### Computed formation energy, volume per atom and minimum direct gap of crystals of three elements

For 7 crystals of three elements, I calculated the formation energy, volume per atom and minimum direct gap with PBEsol+D3(BJ) in the unnamed code, and the results are in the table below. Unlike the other columns, the mean atomic mass is simply worked out from the formula.

```
crystal           structure  formation energy (eV/atom)  volume per atom (Å³)  minimum direct gap (eV)  mean atomic mass (u)
Sb2Te2S                 R3m                       -0.18                 26.97                    0.248                106.16
AlCuS2             P6_3/mmc                       -0.77                 17.64                    1.474                 38.66
AlAuS2             P6_3/mmc                       -0.81                 18.38                    1.593                 72.02
Mg2Al2Se5             P-3m1                       -0.99                 22.01                    1.336                 55.27
WMoS4                 P-6m2                       -1.07                 16.41                    1.658                 68.01
Sn2CO6                 C222                       -1.12                 16.08                    1.785                 38.38
SrSnO3     cubic perovskite                       -2.39                 13.13                    2.458                 50.87
```

Looking at volume per atom, Sb2Te2S comes out highest at 26.97 Å³ and SrSnO3 lowest at 13.13 Å³. Where the minimum direct gap is larger, the volume per atom tends to be smaller. AlAuS2 doesn't follow this. Its minimum direct gap is larger than that of AlCuS2 (1.593 eV against 1.474 eV), yet its volume per atom, 18.38 Å³, is larger than the 17.64 Å³ of AlCuS2.